### Calculated mean nearest-neighbour distance, elastic constant C44 and elastic constant C11 of crystals of four elements

Listed below are 6 crystals of four elements together with their mean nearest-neighbour distance, elastic constant C44 and elastic constant C11. These values were obtained from calculations with LDA performed in VASP.

```json
[
  {"crystal": "MgZrTlIr", "structure": "F-43m", "mean nearest-neighbour distance (Å)": 2.8389, "C44 (GPa)": 84, "C11 (GPa)": 160},
  {"crystal": "ZrHfGe2O8", "structure": "I-4m2", "mean nearest-neighbour distance (Å)": 1.7996, "C44 (GPa)": 92, "C11 (GPa)": 399},
  {"crystal": "FeCoRuSi", "structure": "F-43m", "mean nearest-neighbour distance (Å)": 2.4525, "C44 (GPa)": 127, "C11 (GPa)": 370},
  {"crystal": "YScGaN3", "structure": "P3m1", "mean nearest-neighbour distance (Å)": 2.2202, "C44 (GPa)": 86, "C11 (GPa)": 368},
  {"crystal": "YInAg2S4", "structure": "I-4", "mean nearest-neighbour distance (Å)": 2.4744, "C44 (GPa)": 11, "C11 (GPa)": 71},
  {"crystal": "CdHgTeSe", "structure": "P3m1", "mean nearest-neighbour distance (Å)": 2.6612, "C44 (GPa)": 12, "C11 (GPa)": 70}
]
```

The mean nearest-neighbour distance ranged from 1.7996 Å for ZrHfGe2O8 to 2.8389 Å for MgZrTlIr. Crystals with a higher elastic constant C11 generally had a smaller mean nearest-neighbour distance. An exception to this tendency was MgZrTlIr: its elastic constant C11 was higher than that of YInAg2S4 (160 GPa against 71 GPa), yet its mean nearest-neighbour distance was larger (2.8389 Å against 2.4744 Å). Calculations of this kind did not establish whether all of these crystals could be made, and some of them existed only on paper.